### Degree of spin polarisation near the Fermi level, net spin moment per atom and formation energy of crystals that contain vanadium

We calculated the degree of spin polarisation near the Fermi level, net spin moment per atom and formation energy of 15 crystals that contain vanadium. The method was PBEsol, and the program was CP2K 2026.2. The mean atomic mass comes from the formula alone, not from the calculations.

| crystal | degree of spin polarisation (%) | mean atomic mass (u) | net moment per atom (μB) | formation energy (eV/atom) |
|---|---|---|---|---|
| HfVO4 (I-4m2) | 97.9 | 48.90 | 0.17 | -2.973 |
| V2Ge2Te5 (P-3m1) | 94.8 | 98.35 | 0.46 | -0.102 |
| VPbO4 (Cmmm) | 33.3 | 53.69 | 0.12 | -1.570 |
| Mg4VN4 (P-43m) | 100.0 | 22.69 | 0.11 | -0.280 |
| VSnO4 (Cmmm) | 100.0 | 38.94 | 0.17 | -1.916 |
| VSnS4 (Cmmm) | 62.5 | 49.65 | 0.18 | -0.459 |
| Sr2VSnS6 (P-3m1) | 93.0 | 53.73 | 0.10 | -1.047 |
| KVSeO (Pmm2) | 97.6 | 46.25 | 0.50 | -1.258 |
| VO2 (P4_2/mnm) | 94.3 | 27.65 | 0.33 | -2.447 |
| Ba2HfVO6 (P4/mmm) | 99.7 | 60.01 | 0.10 | -3.131 |
| VZn4N4 (P-43m) | 73.7 | 40.94 | 0.11 | -0.016 |
| VPt3 (Cu3Au type) | 71.5 | 159.05 | 0.32 | -0.478 |
| ZrHfVSe6 (P3m1) | 40.1 | 88.28 | 0.21 | -0.812 |
| BiVO4 (P-4m2) | 59.5 | 53.99 | 0.14 | -1.472 |
| KVSO (Pmm2) | 100.0 | 34.52 | 0.50 | -1.371 |

We see no clear link between the formation energy and the net spin moment per atom in these data.